### Films with (110) faces: calculated work function and mean nearest-neighbour distance

Using PBEsol as implemented in VASP, we computed the work function and mean nearest-neighbour distance of 11 films with (110) faces. The table below summarizes these values.

| crystal | crystal structure | film | work function (eV) | mean nearest-neighbour distance (Å) |
|---|---|---|---|---|
| ZnO(110) | rock salt | 9.1 Å | 5.2 | 2.046 |
| Fe2NiPt(110) | Pmmm | 6.3 Å | 5.1 | 2.480 |
| CoNi2Si6(110) | Immm | 9.3 Å | 5.0 | 2.286 |
| Al3Sb2N(110) | – | 13 Å, N at the surface | 4.7 | 2.332 |
| TaMo(110) | CsCl type | 4.5 Å | 4.6 | 2.642 |
| InNi(110) | CsCl type | 11.0 Å | 4.6 | 2.640 |
| ScAuSn(110) | half-Heusler | 6.8 Å | 4.4 | 2.757 |
| HfOs(110) | CsCl type | 4.6 Å | 4.4 | 2.651 |
| LuAlNiRe(110) | F-43m | 6.7 Å | 3.9 | 2.605 |
| DyMg(110) | CsCl type | 5.3 Å | 3.5 | 3.227 |
| LuSe(110) | rock salt | 3.9 Å | 3.2 | 2.661 |

Crystals with a larger mean nearest-neighbour distance tend to have a smaller work function. Compare TaMo(110) with LuAlNiRe(110). The mean nearest-neighbour distance is larger for TaMo(110) (2.642 Å against 2.605 Å), but the work function of TaMo(110) is larger (4.6 eV against 3.9 eV).